**Computed minimum direct gap and ionisation energy for films that contain fluorine**

This table covers 12 films that contain fluorine. For each crystal it gives the minimum direct gap and ionisation energy. The values come from calculations with PBE in VASP. The structures used here come from an earlier relaxation with PBEsol.

| crystal | crystal structure | film | minimum direct gap (eV) | ionisation energy (eV) |
|---|---|---|---|---|
| LiAlF4(110) | – | 9 Å, F at the surface | 6.7 | 9.640 |
| CaF2(010) | Pnma | 7.1 Å | 6.6 | 7.861 |
| SrF2(111) | fluorite | 10.0 Å | 6.5 | 7.691 |
| Li3Al3H2F10(110) | – | 9 Å, H at the surface | 6.0 | 7.595 |
| SrCaF4(110) | – | 8 Å, Ca at the surface | 5.6 | 6.851 |
| Li3Al3Cl2F10(110) | – | 9 Å, Cl at the surface | 5.4 | 8.162 |
| KF(110) | – | 11 Å, K at the surface | 4.7 | 5.577 |
| LaOF(11-20) | R-3m | 8.0 Å | 3.7 | 4.762 |
| SnF2(001) | P4_12_12 | 10.3 Å | 2.9 | 5.409 |
| K2AgF3(110) | – | 11 Å, Ag at the surface | 2.5 | 6.297 |
| SrZnNF(100) | P4/nmm | 5.5 Å | 0.8 | 3.460 |
| Si2Ge2F(010) | – | 13 Å, H-capped, F at the surface | 0.5 | 6.731 |

No crystal in the table has an ionisation energy above that of LiAlF4(110), which is 9.640 eV. No crystal has one below that of SrZnNF(100), which is 3.460 eV. Crystals with a larger minimum direct gap mostly have a higher ionisation energy as well. Not every pair follows the trend. For LaOF(11-20), the minimum direct gap is 3.7 eV and the ionisation energy is 4.762 eV. For Si2Ge2F(010), they are 0.5 eV and 6.731 eV. So LaOF(11-20) has the larger minimum direct gap but the lower ionisation energy. Group the crystals by whether they contain lithium. There are 3 that do, with a mean ionisation energy of 8.466 eV. The others have a mean ionisation energy of 6.071 eV.